All values of effective hole mass, effective electron mass and mean nearest-neighbour distance in this table come from r2SCAN+D3(BJ) calculations performed with the unnamed plane-wave code on 9 crystals that contain yttrium.

```
crystal	structure	hole mass (mₑ)	electron mass (mₑ)	mean nearest-neighbour distance (Å)
Y2ReO5	P4/n	1.77	0.985	2.0325
NaYZr2O6	Amm2	1.69	0.510	2.0811
LuYIn2O6	Imm2	1.31	0.382	2.1229
PaYO4	I4_1/amd	1.12	2.069	2.2971
Y3AlN4	Pm	0.80	0.359	2.0823
YSc2Ga2N5	Imm2	0.44	0.358	2.1707
YSc2InN4	P2/m	0.44	0.327	2.2792
LuYSe2F2	R-3m	0.43	0.512	2.5546
YSc2InN4	I-4m2	0.43	0.338	2.2444
```

Among these crystals, LuYSe2F2 has the largest mean nearest-neighbour distance, 2.5546 Å, and Y2ReO5 the smallest mean nearest-neighbour distance, 2.0325 Å. Crystals with a larger effective hole mass tend to have a smaller mean nearest-neighbour distance. One deviation concerns PaYO4 and YSc2Ga2N5, where the effective hole mass is larger for PaYO4 (1.12 mₑ, compared with 0.44 mₑ for YSc2Ga2N5) but the mean nearest-neighbour distance of PaYO4 (2.2971 Å) is larger than that of YSc2Ga2N5 (2.1707 Å).